### Computed maximum gap near the Fermi level and maximum atomic spin moment of point defects in crystals that contain oxygen

The table lists the maximum gap near the Fermi level and maximum atomic spin moment of 9 point defects in crystals that contain oxygen, calculated with PBEsol in VASP.

| crystal | crystal structure | defect | max. gap near the Fermi level (eV) | max. spin moment of an atom (μB) |
|---|---|---|---|---|
| HfSiO4 | I4_1/amd | C-doped, cell of 36 atoms | 2.14 | 0.73 |
| Zn2GeO4 | I-42d | Ge vacancy, cell of 27 atoms | 1.34 | 0.63 |
| Li2BiSbO6 | R3 | Li-on-Bi antisite, cell of 40 atoms | 1.04 | 0.48 |
| MgZn2O3 | Cmc2_1 | 16.7% N | 1.23 | 0.40 |
| Na2CaOF2 | P4/mmm | K-doped, +1% biaxial strain in the (001) plane, cell of 24 atoms | 2.23 | 0.29 |
| ZnAg2O4 | I4_1/amd | Zn vacancy, cell of 27 atoms | 0.36 | 0.26 |
| Ga2O3 | C2/m | 12.5% Hg | 1.33 | 0.17 |
| Mg6ZnO7 | C2/m | Sb-doped, cell of 42 atoms | 1.94 | 0.16 |
| LiAlO2 | R-3m | 14.3% Cd, +1% biaxial strain in the (0001) plane | 4.92 | 0.13 |

At 4.92 eV, the maximum gap near the Fermi level of LiAlO2 with 14.3% Cd is the largest in the set. The maximum gap near the Fermi level of the Zn vacancy in ZnAg2O4, 0.36 eV, is the smallest. The data give no clear connection between maximum atomic spin moment and maximum gap near the Fermi level. Averaged over the 4 crystals that contain zinc, the maximum gap near the Fermi level is 1.22 eV. For the rest of the table the mean is 2.33 eV.